# Survey of crystals that contain niobium: elastic constant C11 and Young's modulus

For 10 crystals that contain niobium, the elastic constant C11 and Young's modulus were calculated with MACE-MPA-0, using MACE. The table collects the results. The column of mean atomic masses is derived from the formulas rather than computed.

```
crystal	C11 (GPa)	mean atomic mass (u)	Young's modulus (GPa)
HfTa2NbAl2Co6 (P3m1)	319.84	86.74	179.3
Hf2NbO6 (P-3m1)	414.01	60.65	270.0
TaNbO4 (P-42_1m)	307.50	56.31	200.8
Nb2P3 (P-6m2)	223.34	55.75	203.1
Zr6NbN7 (R-3m)	403.59	52.74	306.6
Nb4CrN5 (P-6m2)	532.26	49.37	282.7
Sr3NbGaO7 (I4mm)	231.98	44.79	130.9
CaNbSO2 (P4/mmm)	334.22	39.41	117.3
NbV2C3 (P-3m1)	542.44	38.47	464.8
RbLiNb2O6 (R3)	142.10	37.42	48.2
```

NbV2C3 has the highest elastic constant C11 in the table, 542.44 GPa, and RbLiNb2O6 has the lowest, at 142.10 GPa. The elastic constant C11 and the Young's modulus tend to rise together: a higher elastic constant C11 usually comes with a higher Young's modulus. The tendency does not hold for CaNbSO2 and Nb2P3. The elastic constant C11 of CaNbSO2 is higher (334.22 GPa against 223.34 GPa), but its Young's modulus is lower (117.3 GPa against 203.1 GPa). For the elastic constant C11, the mean is 285.96 GPa over the 5 crystals that contain oxygen and 404.29 GPa over all others. Nb4CrN5 and NbV2C3 have nearly the same elastic constant C11, 532.26 GPa and 542.44 GPa, but clearly different Young's moduli: 282.7 GPa and 464.8 GPa.

A calculated result does not mean that the crystal can be made. Some of these crystals are so far only on paper.